Results for films that contain silicon: band gap and surface energy relative to the bulk and H2

Scope: 9 films that contain silicon. Quantities: band gap and surface energy relative to the bulk and H2. Method: PBEsol, run in GPAW.

| crystal | crystal structure | film | band gap (eV) | surface energy against bulk and H2 (J/m²) |
|---|---|---|---|---|
| Si3Ge(010) | Cc | 13.4 Å, H-capped | 0.00 | 0.198 |
| SiGe(10-10) | P6_3mc | 10.2 Å, H-capped | 0.65 | 0.239 |
| SiGeSn2(11-20) | R3m | 8.5 Å, H-capped | 0.69 | 0.162 |
| Si2Ge3Sn(010) | Imm2 | 6.1 Å, H-capped | 0.91 | 0.265 |
| Si5Ge(100) | Imm2 | 7.7 Å, H-capped | 1.08 | 0.209 |
| Si2Sn(11-20) | P3m1 | 6.2 Å, H-capped | 1.39 | 0.180 |
| SiGe3Sn2(11-20) | P3m1 | 4.2 Å, H-capped | 1.70 | 0.310 |
| SiGe2(100) | Imma | 4.0 Å, H-capped | 2.04 | 0.284 |
| Si3Sn(11-20) | P3m1 | 4.0 Å, H-capped | 2.67 | 0.172 |

For these crystals, the surface energy relative to the bulk and H2 is not a useful indicator of the band gap. SiGe3Sn2(11-20) has the highest surface energy relative to the bulk and H2 in the table, 0.310 J/m², and SiGeSn2(11-20) the lowest, 0.162 J/m².